This table holds calculated lattice parameter a and bulk modulus for 8 crystals of space group P-3m1 that contain arsenic. The calculations used PBE and were run in VASP.

| crystal | a (Å) | bulk modulus (GPa) |
|---|---|---|
| CaCd2As2 | 4.451 | 49.73 |
| Mg3As2 | 4.296 | 53.47 |
| CoAgAs2 | 3.795 | 95.70 |
| BaCd2As2 | 4.595 | 44.63 |
| BaMg2As2 | 4.518 | 45.12 |
| CaMg2As2 | 4.378 | 50.20 |
| GaIn2SbAs2 | 3.998 | 57.08 |
| CoAuAs2 | 3.846 | 110.09 |

Crystals with a larger lattice parameter a mostly have a lower bulk modulus. CoAuAs2 does not follow this: its lattice parameter a is larger than that of CoAgAs2 (3.846 Å against 3.795 Å), yet its bulk modulus is higher (110.09 GPa against 95.70 GPa). The mean bulk modulus is 49.60 GPa for the 3 crystals that contain magnesium and 71.45 GPa for all other crystals in the table.